Calculated Young's modulus, elastic constant C13 and Poisson's ratio for crystals of space group I-4

Here we look at 14 crystals of space group I-4. Their Young's modulus, elastic constant C13 and Poisson's ratio were calculated with PBEsol, using the unnamed plane-wave code, and are given in the table.

```
crystal     Young's modulus (GPa)  C13 (GPa)  Poisson's ratio
LiAgB2O4                   199.10      144.2           0.3189
Sr2SiGeN4                  168.46       93.8           0.2783
Ca2SiGeN4                  168.39       99.7           0.2859
Ba2SiGeN4                  133.60       99.5           0.3216
ZnCdSi2As4                  96.05       55.0           0.2738
MgBeGe2As4                  88.15       49.0           0.2737
Al4GaSb5                    74.54       39.8           0.2675
ZnCuAgGeS4                  73.84       67.1           0.3422
BeCd4Se5                    53.60       48.5           0.3416
GaInAg2S4                   51.66       59.7           0.3726
Ga2CdSe4                    51.50       30.8           0.2653
LiAl2AgSe4                  47.78       42.2           0.3367
Mg2VGaP4                    42.13       59.4           0.3967
CsSb4F13                    21.01       14.9           0.3154
```

When we compare the Young's modulus with the elastic constant C13, we see that a higher Young's modulus usually comes with a higher elastic constant C13. This does not hold for Al4GaSb5 and Mg2VGaP4, though: the Young's modulus of Al4GaSb5 is higher (74.54 GPa compared with 42.13 GPa), yet its elastic constant C13 is lower than that of Mg2VGaP4 (39.8 GPa compared with 59.4 GPa). The same thing happens with ZnCdSi2As4 and ZnCuAgGeS4. Even though ZnCdSi2As4 has the higher Young's modulus, at 96.05 GPa versus 73.84 GPa, its elastic constant C13 is lower: 55.0 GPa for ZnCdSi2As4 and 67.1 GPa for ZnCuAgGeS4. Looking at the Young's modulus, the two ends are LiAgB2O4 (199.10 GPa) and CsSb4F13 (21.01 GPa).